For 11 crystals that contain hafnium, the density and minimum direct gap given below were obtained from LAK calculations performed in VASP 6.6.1.

```
crystal     structure  density (g/cm³)  minimum direct gap (eV)
ZrHfSe4         I-4m2              5.7                      1.2
Hf3GeO8          Cmmm              9.7                      2.0
HfSiC2           P3m1              7.2                      1.5
ZrHfPb2O6        I4mm              8.7                      3.3
HfSnO4           R-3m              9.1                      3.6
KScHf2O6        I-42m              7.0                      3.7
KLaHfTiO6       F-43m              6.4                      3.0
Ba2HfTiO6        Amm2              7.0                      3.5
Hf3SnO8          C222              7.7                      4.9
ZrHfSn2O6      P4/mmm              6.9                      2.3
HfTi2Pb3O9       P4mm              8.4                      2.8
```

Within the present data, the minimum direct gap gives no clear indication of the density. The density ranges from 5.7 g/cm³ for ZrHfSe4 to 9.7 g/cm³ for Hf3GeO8.

The calculations say nothing about whether all of these crystals can be made, and some of them exist only on paper.